For 7 crystals that contain yttrium we calculated the Poisson's ratio, elastic constant C33, density and Young's modulus with MACE-MPA-0, using MACE. The results are collected in the table below.

| crystal | structure | Poisson's ratio | C33 (GPa) | density (g/cm³) | Young's modulus (GPa) |
|---|---|---|---|---|---|
| YPbPTe | P4/mmm | 0.2981 | 130 | 6.5 | 65.70 |
| YV2BiO8 | I-4 | 0.3330 | 187 | 5.7 | 134.86 |
| LuYO3 | P3m1 | 0.3571 | 192 | 7.8 | 133.05 |
| YScIn2O6 | P-3m1 | 0.3382 | 206 | 5.5 | 146.99 |
| KYNb2O6 | P4/mmm | 0.3391 | 357 | 5.1 | 170.98 |
| YScN2 | I4_1/amd | 0.2193 | 373 | 5.1 | 315.23 |
| YSc4N5 | R-3m | 0.1755 | 405 | 4.6 | 352.93 |

A higher density is, on the whole, accompanied by a lower Young's modulus. The comparison of LuYO3 with YPbPTe runs counter to this trend. Although LuYO3 has the higher density of the two (7.8 g/cm³ against 6.5 g/cm³), its Young's modulus is higher (133.05 GPa against 65.70 GPa). LuYO3 shows the highest density (7.8 g/cm³) and YSc4N5 the lowest (4.6 g/cm³). The mean density is 5.1 g/cm³ for the 3 crystals that contain scandium and 6.3 g/cm³ for those that do not.